The table below lists the mean nearest-neighbour distance and formation energy of 15 crystals that contain indium, all calculated with PBE in GPAW 26.7.0.

```
crystal	structure	mean nearest-neighbour distance (Å)	formation energy (eV/atom)
La2In3Sn2Pb	Pmmm	3.368	-0.527
InAuSn8	C222	2.937	0.011
In3Au7Sn2Bi3	P3m1	2.898	-0.070
In3Pd2	P-3m1	2.781	-0.470
GaInPt	half-Heusler	2.710	-0.487
In2GeI3Cl3	R3m	2.687	-0.623
InAs	zinc blende	2.673	-0.252
Al2In2BiSbAs2	Pmm2	2.629	-0.168
AlGaIn2Se6	R3	2.610	-0.531
Ga3InSb2As2	Amm2	2.593	-0.200
In4AsP3	Cm	2.586	-0.246
InCuSe2	P3m1	2.504	-0.386
Al2InP3	P3m1	2.408	-0.484
KInSO	Pmm2	2.347	-1.108
InGeB4	Pmmm	2.082	0.547
```

- InGeB4 has the highest formation energy in the table, 0.547 eV/atom, and KInSO the lowest formation energy, −1.108 eV/atom.
- Knowing the formation energy of a crystal in this table tells one little about its mean nearest-neighbour distance.
- La2In3Sn2Pb and AlGaIn2Se6 have almost the same formation energy, −0.527 eV/atom and −0.531 eV/atom, yet their mean nearest-neighbour distance differs clearly: 3.368 Å against 2.610 Å.